## Elastic constant C13, longitudinal speed of sound and maximum zone-centre phonon frequency without LO shift of crystals of three elements

All elastic constant C13, longitudinal speed of sound and maximum zone-centre phonon frequency without LO shift values in the following table come from PET-OMat-S calculations in UPET. The table covers 8 crystals of three elements.

```
crystal	C13 (GPa)	longitudinal speed of sound (km/s)	max. phonon at Γ, no LO shift (cm⁻¹)
CdHgS2 (P-4m2)	45	3.5	263.3
MnPtTe2 (P-3m1)	64	3.2	159.3
LaPd2Ge3 (P6/mmm)	71	3.9	228.5
Nb2MnFe (P4/mmm)	132	5.7	261.1
TaAlRu2 (P4/mmm)	132	5.7	351.4
NiRuGe2 (P4/mmm)	139	4.7	247.2
Al2Ni5Pd (I4/mmm)	147	5.9	347.3
MoSiC2 (R3m)	148	7.4	759.6
```

- No crystal in the table has an elastic constant C13 above that of MoSiC2 (148 GPa) or below that of CdHgS2 (45 GPa).
- I see a tendency for longitudinal speed of sound and elastic constant C13 to go up together, with some exceptions.
- Compare Nb2MnFe with NiRuGe2: with longitudinal speed of sound values of 5.7 km/s and 4.7 km/s, the longitudinal speed of sound of Nb2MnFe is higher. Its elastic constant C13, however, is lower, at 132 GPa against 139 GPa.